The table lists 17 point defects in crystals that contain selenium together with their change in volume per atom and distance to the site's neighbours, as calculated with r2SCAN in the unnamed code.

```
crystal      crystal structure                      defect  change in volume (%)  mean distance to neighbours (Å)
PbSe2                   I4/mcm                       25% V                 −8.05                             2.84
Zn2CdSe3                  P3m1  Cu-doped, cell of 36 atoms                 −2.03                             2.39
Na3SbSeS3                  R3m  Ti-doped, cell of 32 atoms                 −1.80                             2.30
Cd3TeSe2                  P3m1                     12.5% P                 −1.36                             2.50
Sn2Pb4Te5Se               P3m1  Au-doped, cell of 36 atoms                 −0.97                             3.13
KFeSe2                    C2/c  Ni-doped, cell of 32 atoms                 −0.66                             2.32
PbSe                 rock salt                    12.5% Hf                 −0.20                             2.72
Ga2SeS2                 I4_1md  Al-doped, cell of 30 atoms                 −0.15                             2.31
ScInSe2                    R3m   P-doped, cell of 28 atoms                 −0.11                             2.67
HfTiSe4                     Pc   N-doped, cell of 24 atoms                 −0.08                             2.00
ZrSe2                   P2_1/c  As-doped, cell of 24 atoms                  0.05                             2.78
MgZnSe2                   P3m1                    5.56% Ga                  0.21                             2.54
MgSe                 rock salt  Ag-doped, cell of 54 atoms                  0.24                             2.78
HfCu2Se3                  C2/m  Cl-doped, cell of 24 atoms                  0.30                             2.88
Zn3Al2Se6                   R3  Cd-doped, cell of 44 atoms                  0.39                             2.63
Zn2SeS                    P3m1  Cd-doped, cell of 36 atoms                  1.44                             2.55
Ga2HgSe4                   I-4                    12.5% Bi                  3.75                             2.76
```

Put side by side, the distance to the site's neighbours and change in volume per atom values show no clear pattern. The 3 crystals that contain lead have a mean change in volume per atom of −3.07 %, compared with 0.01 % for the rest. Compare PbSe2 with 25% V and Cl-doped HfCu2Se3. Their distance to the site's neighbours values, 2.84 Å and 2.88 Å, are nearly equal, whereas their change in volume per atom values, −8.05 % and 0.30 %, are clearly apart.